## Survey of ionisation energy, minimum direct gap and mean nearest-neighbour distance across films with (10-10) faces

Listed below are the ionisation energy, minimum direct gap and mean nearest-neighbour distance of 7 films with (10-10) faces, as obtained from calculations at the PBEsol level with the unnamed code.

```
crystal           crystal structure                     film  ionisation energy (eV)  minimum direct gap (eV)  mean nearest-neighbour distance (Å)
AlN(10-10)                 wurtzite                   10.8 Å                   5.722                     2.77                                 1.84
Mg3ZnO4(10-10)                    –  12 Å, Zn at the surface                   5.838                     2.59                                 1.99
AlP(10-10)                 wurtzite                   10.0 Å                   5.723                     1.84                                 2.32
GaN(10-10)                        –  14 Å, Ga at the surface                   5.754                     1.62                                 1.90
K2HfSb2S6(10-10)                P-3                   17.6 Å                   4.203                     1.57                                 2.61
CdTe(10-10)                  P3_121                    5.2 Å                   5.371                     1.31                                 2.84
InAs(10-10)                wurtzite                    7.4 Å                   4.930                     0.81                                 2.60
```

Crystals with a larger minimum direct gap tend to have a smaller mean nearest-neighbour distance, although the trend is not without exceptions. An exception is Mg3ZnO4(10-10). Its minimum direct gap (2.59 eV) is larger than that of GaN(10-10) (1.62 eV), yet its mean nearest-neighbour distance, 1.99 Å, is larger than the 1.90 Å of GaN(10-10). Of all entries, AlN(10-10) has the largest minimum direct gap and InAs(10-10) the smallest minimum direct gap, at 2.77 eV and 0.81 eV respectively.